# Calculated volume per atom and density for crystals of space group P-42_1m

We calculated volume per atom and density for 8 crystals of space group P-42_1m with LDA, using SIESTA. The table gives the results. Unlike the other columns, the mean atomic mass comes from the formula alone.

| crystal | volume per atom (Å³) | mean atomic mass (u) | density (g/cm³) |
|---|---|---|---|
| TiRuO4 | 10.13 | 35.5 | 5.820 |
| TiAg4Se2S2 | 21.27 | 77.9 | 6.084 |
| Ag4GeSe2S2 | 20.69 | 80.7 | 6.475 |
| Ag4SnSe2S2 | 21.79 | 85.8 | 6.540 |
| HfAg4Se2S2 | 22.74 | 92.4 | 6.751 |
| WO3 | 13.62 | 58.0 | 7.068 |
| TiWO4 | 10.58 | 49.3 | 7.734 |
| IrRuO4 | 10.18 | 59.5 | 9.713 |

A larger volume per atom generally goes with a higher mean atomic mass in this set. TiAg4Se2S2 departs from this. Its volume per atom is larger than that of Ag4GeSe2S2 (21.27 Å³ against 20.69 Å³), yet its mean atomic mass is lower (77.9 u against 80.7 u). TiRuO4 and IrRuO4 match closely in volume per atom, at 10.13 Å³ and 10.18 Å³, while their mean atomic mass values, 35.5 u and 59.5 u, are clearly apart. Of the crystals listed, 4 contain sulfur. Their mean volume per atom is 21.62 Å³, compared with 11.13 Å³ for the others. The largest volume per atom is found for HfAg4Se2S2 and the smallest volume per atom for TiRuO4, at 22.74 Å³ and 10.13 Å³.

Whether every crystal listed here can be made is not settled by these calculations. Some are known only on paper.